## Lattice parameter c, volume per atom and formation energy of crystals of space group Pmn2_1 that contain antimony

Values of lattice parameter c, volume per atom and formation energy for 7 crystals of space group Pmn2_1 that contain antimony are given below. They were computed with CP2K 2026.2 using PBE.

\begin{tabular}{lrrr}
\hline
crystal & c (Å) & volume per atom (Å³) & formation energy (eV/atom) \\
\hline
AlCu2Sb & 5.082 & 17.3 & -0.004 \\
AlCo2Sb & 5.227 & 14.4 & -0.045 \\
AlNi2Sb & 5.502 & 15.2 & -0.249 \\
CoSbS & 5.865 & 17.5 & -0.296 \\
Al2SbAs & 5.964 & 26.8 & -0.324 \\
GaPt2Sb & 6.291 & 18.8 & -0.448 \\
Zr2AlSb & 5.672 & 21.5 & -0.570 \\
\hline
\end{tabular}

The largest lattice parameter c in the table is that of GaPt2Sb (6.291 Å), the smallest that of AlCu2Sb (5.082 Å). Lattice parameter c and formation energy tend to move in opposite directions across the table. The tendency does not hold for Al2SbAs compared with Zr2AlSb. Although Al2SbAs has the larger lattice parameter c (5.964 Å, against 5.672 Å for Zr2AlSb), its formation energy of -0.324 eV/atom is higher than the -0.570 eV/atom of Zr2AlSb.

With PBE, calculated volumes are typically a little too large and densities a little too small.